**Crystals that contain nitrogen and their band gaps**

The calculations cover 10 crystals that contain nitrogen. They were run with LDA in FLEUR MaX-R8.1. The table collects the resulting band gaps. The crystal structures were relaxed beforehand with PBEsol. Unlike the other columns, the mean atomic mass is not computed. It is taken from the formula.

| crystal | structure | band gap (eV) | mean atomic mass (u) |
|---|---|---|---|
| TaWN2 | Imm2 | 0.00 | 98 |
| Hf2TiN3 | C2/m | 0.00 | 74 |
| HfTiN2 | P4/nmm | 0.00 | 64 |
| Ga2PN | P-4m2 | 0.00 | 46 |
| ScAlIn2N4 | R3m | 1.48 | 45 |
| ScAlGa2N4 | P-42m | 2.55 | 33 |
| TiN | rock salt | 0.00 | 31 |
| Sc2AlGaN4 | P2/m | 0.86 | 30 |
| Al5GaN6 | P3m1 | 3.49 | 24 |
| AlN | NiAs type | 4.74 | 20 |

Look at the band gap and the mean atomic mass side by side. Where the band gap is larger, the mean atomic mass is mostly lower. An exception appears with ScAlIn2N4 and TiN. Of the two, ScAlIn2N4 has the larger band gap: 1.48 eV versus 0.00 eV. Its mean atomic mass, however, is higher: 45 u versus 31 u. The 5 crystals that contain aluminium have a mean band gap of 2.62 eV. The others have a mean of 0.00 eV.